We calculated the density and mean nearest-neighbour distance of 11 crystals of space group P-43m using SevenNet-0 as implemented in SevenNet, and the results are collected in the following table. The mean atomic mass given in the table follows from the composition alone and does not depend on the calculations.

```
crystal	density (g/cm³)	mean nearest-neighbour distance (Å)	mean atomic mass (u)
Hg4Se3S	7.443	2.655	133.92
Al4Sb3P	3.823	2.521	63.02
Cd4Te3Se	5.447	2.776	113.93
Ti4NiPt3Ge4	9.018	2.508	93.83
Mg4Se3S	2.923	2.529	45.77
ZrNF	5.546	2.218	41.41
Zn3CdTe4	5.459	2.708	102.37
Si7Ge	2.693	2.373	33.65
AlIn3As4	4.970	2.573	83.89
Zn3Sb2P4	4.487	2.548	62.62
SiGe4Sn3	5.050	2.550	84.34
```

In general, a higher mean atomic mass goes along with a higher density in this set. This trend does not hold for every pair, however. Of AlIn3As4 and ZrNF, AlIn3As4 has the higher mean atomic mass (83.89 u against 41.41 u), yet its density (4.970 g/cm³) is lower than that of ZrNF (5.546 g/cm³). Despite heavier atoms, AlIn3As4 is less dense than ZrNF. The reason is its larger volume per atom, 28.032 Å³ compared with 12.398 Å³ for ZrNF. An additional exception appears for Cd4Te3Se and Ti4NiPt3Ge4, where the higher mean atomic mass belongs to Cd4Te3Se (113.93 u, as opposed to 93.83 u) even though the density of Cd4Te3Se is lower (5.447 g/cm³ compared with 9.018 g/cm³). The atoms of Cd4Te3Se take up more room than those of Ti4NiPt3Ge4 (34.732 Å³ against 17.277 Å³ per atom), and this outweighs their greater mass, so that Cd4Te3Se is the less dense of the two. Of all entries, Ti4NiPt3Ge4 shows the highest density, 9.018 g/cm³, and Si7Ge the lowest, 2.693 g/cm³.